Calculated densities of states near the Fermi level of crystals that contain palladium

These are calculated values, not measured ones: densities of states near the Fermi level for 10 crystals that contain palladium, computed with r2SCAN using VASP. Before these calculations, the structures had been relaxed with PBE. The mean atomic mass is not a calculated result. It follows directly from the chemical formula.

| crystal | mean atomic mass (u) | DOS within 0.2 eV of the Fermi level (states/eV per atom) |
|---|---|---|
| CuAgPdSn (F-43m) | 99.1 | 0.3 |
| TiPdSi (F222) | 60.8 | 0.7 |
| PdO2 (I4_1/amd) | 46.1 | 0.4 |
| Al2Pd3 (I4/mmm) | 74.6 | 0.3 |
| PdBi2 (C2/m) | 174.8 | 0.3 |
| Ni2PdPt (P4mm) | 104.7 | 0.9 |
| Cu3Pd (Cu3Au type) | 74.3 | 0.3 |
| Pd2Pt4Si3 (Amm2) | 119.7 | 0.2 |
| FePdPt (P3m1) | 119.1 | 0.7 |
| CaPd2Ge2 (I4/mmm) | 79.6 | 0.5 |

The extremes of the density of states near the Fermi level are Ni2PdPt at 0.9 states/eV per atom and Pd2Pt4Si3 at 0.2 states/eV per atom. I could not find a consistent link between the mean atomic mass and the density of states near the Fermi level in these data. Compare Pd2Pt4Si3 and FePdPt: almost equal in mean atomic mass (119.7 u vs. 119.1 u), yet the density of states near the Fermi level differs clearly (0.2 states/eV per atom vs. 0.7 states/eV per atom).